# Computed density of states near the Fermi level and change in volume per atom for point defects in crystals that contain platinum

The table below lists the density of states near the Fermi level and change in volume per atom of 13 point defects in crystals that contain platinum, all of which were calculated with PBEsol in CP2K 2026.2.

```
crystal      crystal structure                                             defect  DOS within 0.4 eV of the Fermi level (states/eV per atom)  change in volume (%)
Pt3IrSi4                    Pm                                             25% Ga                                                       0.18                 1.760
AlCuPt2                 P4/mmm                                             25% Ag                                                       0.21                 2.424
Pt2SiGe                 Pmn2_1                                           12.5% Ga                                                       0.25                -0.363
PdPt3Si3Ge                  Pm  8.33% As, +1.5% biaxial strain in the (100) plane                                                       0.30                 0.668
PdPt3Si2Ge2                 Pm                                             25% As                                                       0.30                 1.975
Pt4Si3Ge                    Pm                                           16.7% As                                                       0.30                 2.161
Pt3SiGe                   Cmcm                         Sn-doped, cell of 30 atoms                                                       0.32                 1.276
NiPt3Si4                    Pm                                             25% As                                                       0.34                 4.173
Ga2Pt                   I4/mmm  6.25% Zn, −0.8% biaxial strain in the (001) plane                                                       0.38                -0.186
PtSn2                 fluorite                         Au-doped, cell of 24 atoms                                                       0.40                 1.288
PtTe2                CdI2 type                         Sb-doped, cell of 27 atoms                                                       0.41                 2.744
Co2NiPtSi4                  Pm                                             25% Al                                                       0.43                 1.789
Pt                         fcc                         Lu-doped, cell of 36 atoms                                                       1.38                 0.888
```

Comparing the change in volume per atom with the density of states near the Fermi level, we find no consistent pattern in these data. Within the table, NiPt3Si4 with 25% As has the largest change in volume per atom, at 4.173 %, while Pt2SiGe with 12.5% Ga has the smallest, at -0.363 %.